# Calculated lattice parameter a and bulk modulus of crystals of space group Fm-3m that contain oxygen

The table lists 13 crystals of space group Fm-3m that contain oxygen with their lattice parameter a and bulk modulus. All values were calculated with SevenNet-0 in SevenNet 0.13.0.

```
crystal     a (Å)  bulk modulus (GPa)
CaV2O6     7.5179                 187
Sr2TiMnO6  7.7873                 130
Sr2InPO6   7.7983                 156
Ca2CuWO6   7.9042                 140
CaTa2O6    7.9362                 203
TiRuPb2O6  7.9576                 172
CaNb2O6    7.9854                 187
TiTaPb2O6  8.0784                 175
K2TaNbO6   8.0871                 175
TiSnPb2O6  8.0967                 165
BaCaSn2O6  8.2614                 140
BaCaHf2O6  8.3105                 166
Ba2TaSnO6  8.5094                 108
```

No clear link between the lattice parameter a and the bulk modulus appears in these results. The lattice parameter a of Ca2CuWO6 is 7.9042 Å, close to the 7.9362 Å of CaTa2O6. The bulk modulus, however, is 140 GPa for Ca2CuWO6 and 203 GPa for CaTa2O6.

These calculations do not show whether all of these crystals can be made. Some exist only on paper.